# Mean nearest-neighbour distance and density calculated for crystals of four elements

The 11 crystals of four elements in the table below were treated with PBEsol in VASP 6.6.1, and their calculated mean nearest-neighbour distance and density are listed. The mean atomic mass given in the table is derived from the composition alone and is not a result of the calculations.

| crystal | mean nearest-neighbour distance (Å) | mean atomic mass (u) | density (g/cm³) |
|---|---|---|---|
| TlBiTeSe (C2/m) | 3.056 | 155 | 8.30 |
| ZrHfNb2W2 (Pmma) | 2.835 | 137 | 12.19 |
| SnPbTeSe (P2_1/m) | 3.031 | 133 | 7.45 |
| MgGa2Te2Se2 (C2) | 2.512 | 82 | 4.85 |
| Y2HSe2I (Pmm2) | 2.539 | 77 | 5.51 |
| Al4GaSb2As3 (I-4m2) | 2.525 | 65 | 4.25 |
| ZnInAuO4 (R3m) | 2.076 | 63 | 8.08 |
| Lu2VAsS8 (I-4m2) | 2.259 | 61 | 4.41 |
| Sc2CuAgS4 (I-42m) | 2.351 | 49 | 3.74 |
| ZrCo5NiSi6 (Cmm2) | 2.351 | 47 | 6.66 |
| TiNbCN (P-6m2) | 2.071 | 42 | 5.78 |

TlBiTeSe shows the largest mean nearest-neighbour distance (3.056 Å) and TiNbCN the smallest (2.071 Å). Broadly speaking, the mean atomic mass follows the mean nearest-neighbour distance: where one is larger, the other is usually higher. The comparison of ZrCo5NiSi6 with ZnInAuO4 runs counter to this trend. Although ZrCo5NiSi6 has the larger mean nearest-neighbour distance of the two (2.351 Å against 2.076 Å), its mean atomic mass is lower (47 u against 63 u).